## Calculated band gap, electron affinity and ionisation energy for films with (11-20) faces

Below are the band gap, electron affinity and ionisation energy of 8 films with (11-20) faces. The calculations used PBE+D3 as implemented in GPAW 26.7.0. These calculations start from structures relaxed with PBEsol.

\begin{tabular}{lrrrrr}
\hline
crystal & crystal structure & film & band gap (eV) & electron affinity (eV) & ionisation energy (eV) \\
\hline
SiC(11-20) & wurtzite & 9.2 Å, H-capped & 2.834 & 2.26 & 5.1 \\
Ca2SbCl(11-20) & P3m1 & 9.2 Å & 1.310 & 2.75 & 4.1 \\
Zn2TeSe(11-20) & P3m1 & 6.2 Å & 2.180 & 3.43 & 5.6 \\
Cd2AsCl(11-20) & P3m1 & 4.4 Å & 1.834 & 3.62 & 5.4 \\
Cd2SnTeSe2(11-20) & P-3m1 & 4.2 Å & 1.404 & 3.85 & 5.3 \\
GaBSb2(11-20) & P3m1 & 4.0 Å & 0.896 & 3.92 & 4.8 \\
AlGaInP3(11-20) & P3m1 & 7.9 Å & 1.358 & 4.12 & 5.5 \\
MgGeN2(11-20) & P3m1 & 4.8 Å & 0.938 & 4.27 & 5.2 \\
\hline
\end{tabular}

The band gap is largest for SiC(11-20), at 2.834 eV, and smallest for GaBSb2(11-20), at 0.896 eV. Compared pair by pair, the crystal whose band gap is larger usually has the smaller electron affinity. Cd2AsCl(11-20) and Ca2SbCl(11-20) go against this tendency. Cd2AsCl(11-20) has the larger band gap (1.834 eV against 1.310 eV), yet its electron affinity is larger: 3.62 eV against 2.75 eV.